The ionisation energy, band gap and electron affinity of 9 films with (11-20) faces were obtained from MS2 calculations run in GPAW 26.7.0, and the results are tabulated here. The crystal structures had been relaxed with PBEsol before these calculations.

```
crystal         crystal structure             film  ionisation energy (eV)  band gap (eV)  electron affinity (eV)
Si2GeC(11-20)                P3m1            3.4 Å                     4.6          0.150                     4.4
InCuSeS(11-20)               P3m1            4.0 Å                     5.1          1.175                     3.9
Ga2PN(11-20)                  R3m            7.0 Å                     5.5          1.285                     4.2
Si3Ge(11-20)                  R3m  7.8 Å, H-capped                     5.0          1.647                     3.4
GaAlAs2(11-20)                R3m            4.0 Å                     5.6          1.938                     3.7
GaP(11-20)               wurtzite            7.7 Å                     5.8          2.012                     3.8
Al2GaP3(11-20)               P3m1            3.9 Å                     6.2          2.468                     3.7
SiC(11-20)               wurtzite  9.2 Å, H-capped                     5.3          3.194                     2.1
Li2BrCl(11-20)               P3m1           16.0 Å                     7.5          5.978                     1.5
```

In most cases, a larger electron affinity went with a smaller band gap. The tendency did not hold for GaP(11-20) and Si3Ge(11-20). GaP(11-20) had an electron affinity of 3.8 eV and a band gap of 2.012 eV, while Si3Ge(11-20) had 3.4 eV and 1.647 eV, so the larger electron affinity came with the larger band gap. The calculated electron affinity was largest for Si2GeC(11-20) (4.4 eV) and smallest for Li2BrCl(11-20) (1.5 eV).